Computed substitution energy and change in volume per atom for point defects in crystals that contain copper

Below are 12 point defects in crystals that contain copper with their substitution energy and change in volume per atom, each calculated with PET-OMAD-S using UPET.

| crystal | crystal structure | defect | substitution energy (eV) | change in volume (%) |
|---|---|---|---|---|
| Al2CuAgTe4 | I-4 | P-doped, cell of 32 atoms | 0.2 | −2.243 |
| CdCu2SnSe4 | I-42m | Al-doped, cell of 32 atoms | −1.1 | −1.846 |
| Al3Cu2 | P-3m1 | Zn-doped, cell of 30 atoms | −0.1 | −0.377 |
| CuAg5Sn2 | Pm | Sb-doped, cell of 32 atoms | 0.3 | 0.474 |
| ZnCu2GeTe4 | I-4 | In-doped, cell of 40 atoms | −0.6 | 0.737 |
| Cu | fcc | Al-doped, cell of 27 atoms | −0.7 | 0.923 |
| CuOsO3 | R-3c | Au-doped, cell of 40 atoms | 2.6 | 1.489 |
| ZnCu | CsCl type | Nb-doped, cell of 32 atoms | 1.4 | 1.803 |
| ZnCu2SiSe4 | I-4 | In-doped, cell of 32 atoms | 0.9 | 2.006 |
| Cu3AsS4 | Pmn2_1 | Sb-doped, cell of 32 atoms | 1.4 | 2.499 |
| Al8CuPt3 | Cmmm | Pb-doped, cell of 24 atoms | 1.8 | 3.031 |
| CuH | wurtzite | Pb-doped, cell of 36 atoms | 1.2 | 5.267 |

The substitution energy ranges from −1.1 eV for Al-doped CdCu2SnSe4 to 2.6 eV for Au-doped CuOsO3. In most pairs of crystals, the one with the higher substitution energy also has the larger change in volume per atom. Against the trend, the change in volume per atom of Au-doped CuOsO3 is smaller than that of Pb-doped CuH, 1.489 % against 5.267 %, although its substitution energy is higher, 2.6 eV against 1.2 eV.

All defects carry no charge. Their energies assume that atoms are exchanged with the pure elements.